### Table: elastic constant C33, density, elastic constant C11 and estimated Vickers hardness of crystals of space group I-4

Here you find 7 crystals of space group I-4, each with its elastic constant C33, density, elastic constant C11 and estimated Vickers hardness. These numbers come from PET-MAD-S 1.6+D3(BJ) calculations run in UPET.

```
crystal,C33 (GPa),density (g/cm³),C11 (GPa),estimated Vickers hardness (GPa)
Al5AsN4,256.2,3.6,278,15
AlGa4P5,126.4,3.8,137,7
Ga4SbAsP2,106.1,5.0,107,6
AlGa4As5,105.2,5.0,114,6
Ga4InAs5,96.8,5.4,105,6
Al5Sb4As,81.8,4.2,89,5
AlGa4Sb5,76.3,5.3,83,4
```

- The density is highest for Ga4InAs5 (5.4 g/cm³) and lowest for Al5AsN4 (3.6 g/cm³).
- Crystals with a higher density mostly have a lower elastic constant C11.
- This does not hold for Ga4SbAsP2 and Al5Sb4As. The density of Ga4SbAsP2 is higher (5.0 g/cm³ against 4.2 g/cm³), but its elastic constant C11 of 107 GPa is higher than the 89 GPa of Al5Sb4As.
- Going down the group in the series AlGa4P5 3.8 g/cm³, AlGa4As5 5.0 g/cm³, AlGa4Sb5 5.3 g/cm³, the density rises at every step.